Summary of formation energy and volume per atom for crystals that contain tungsten

Calculated values of formation energy and volume per atom are given below for 7 crystals that contain tungsten. All were obtained with PBE+D3(BJ) in VASP 6.6.1.

| crystal | structure | formation energy (eV/atom) | volume per atom (Å³) |
|---|---|---|---|
| W3MoTe8 | Pm | -0.123 | 24.667 |
| TiWMo2Te8 | Pm | -0.285 | 24.203 |
| VWMo2TeO7 | Cm | -1.693 | 13.150 |
| TiW3Se4S4 | P-6m2 | -0.823 | 18.753 |
| NbW3Se4S4 | Pm | -0.811 | 18.882 |
| TaVW2S8 | Pmm2 | -1.004 | 17.552 |
| NbW3S8 | Imm2 | -0.997 | 17.631 |

Of the crystals listed, W3MoTe8 has the largest volume per atom, at 24.667 Å³, and VWMo2TeO7 the smallest, at 13.150 Å³. When sorted by the volume per atom, the crystals stand in exactly the same order as when sorted by the formation energy, without exception.